### Calculated density and mean nearest-neighbour distance for crystals that contain zinc

For 11 crystals that contain zinc, density and mean nearest-neighbour distance were calculated with CHGNet 0.3.0 in the chgnet package and are given in the table. The mean atomic mass came from the formula, not from the calculations.

```
crystal	structure	density (g/cm³)	mean nearest-neighbour distance (Å)	mean atomic mass (u)
ZnF2	P6_222	2.6	1.914	34.5
ZnGeN2	Pna2_1	5.9	1.920	41.5
MgZn4CuO6	P3m1	5.0	1.991	37.1
MgZn2O3	P6_3mc	4.6	1.999	33.8
Zn5NiO6	P3m1	5.4	2.000	40.1
ZnNiO2	R-3m	6.6	2.130	39.0
Zn2CdSeS2	I-4m2	4.6	2.432	64.4
ZnHg3S4	P-43m	6.5	2.473	99.4
ZnTe	wurtzite	5.4	2.680	96.5
ZnIn	WC type	6.7	2.917	90.1
TmZn	CsCl type	8.9	3.047	117.2
```

Of the crystals listed, TmZn had the largest mean nearest-neighbour distance, 3.047 Å, and ZnF2 the smallest mean nearest-neighbour distance, 1.914 Å. On the whole, a larger mean nearest-neighbour distance went with a higher mean atomic mass in this table.

MgZn2O3 and ZnGeN2 did not fit the tendency. MgZn2O3 had the larger mean nearest-neighbour distance, 1.999 Å against 1.920 Å, and still the lower mean atomic mass, 33.8 u against 41.5 u. With a mean nearest-neighbour distance of 2.432 Å, Zn2CdSeS2 was close to ZnHg3S4 at 2.473 Å. In mean atomic mass, however, the two stood apart, at 64.4 u and 99.4 u.